### Defect formation energy and maximum gap near the Fermi level of point defects in crystals that contain iodine

Below are defect formation energy and maximum gap near the Fermi level of 12 point defects in crystals that contain iodine. We calculated them with Quantum ESPRESSO 7.5 at the PBE level.

| crystal | crystal structure | defect | defect formation energy (eV) | max. gap near the Fermi level (eV) |
|---|---|---|---|---|
| KTlI2 | P4/mmm | K-on-Tl antisite, cell of 32 atoms | -1.62 | 2.6 |
| CdHgAsI | R3m | I-on-Hg antisite, cell of 28 atoms | -0.26 | 0.2 |
| Ag3IBr2 | P-3m1 | Ag vacancy (next to 6 Br), cell of 23 atoms | 0.23 | 0.8 |
| Cs2HgPdI6 | I4/mmm | Hg-on-Pd antisite, cell of 40 atoms | 0.28 | 0.4 |
| LiIO3 | P6_3 | F interstitial, cell of 31 atoms | 0.31 | 3.4 |
| Cs4I3Br | Im-3m | I-on-Br antisite, cell of 32 atoms | 0.34 | 3.8 |
| LiPbIO | C2/m | I interstitial, cell of 25 atoms | 1.08 | 1.8 |
| NaLiI6O16 | P-4 | O vacancy (site 2 of 4), cell of 23 atoms | 1.48 | 1.7 |
| TlI | rock salt | I vacancy, cell of 31 atoms | 2.72 | 1.7 |
| CuI | zinc blende | Cu-on-I antisite, cell of 32 atoms | 2.77 | 1.5 |
| CsI | CsCl type | Cu interstitial, cell of 33 atoms | 2.97 | 2.2 |
| Y3C2I | P-3m1 | Y vacancy (6-fold site), cell of 23 atoms | 7.26 | 0.4 |

The maximum gap near the Fermi level ranges from 0.2 eV for the I-on-Hg antisite in CdHgAsI to 3.8 eV for the I-on-Br antisite in Cs4I3Br. The table shows no clear link between maximum gap near the Fermi level and defect formation energy.

All defects here carry no charge. The energies assume atoms are exchanged with the pure elements.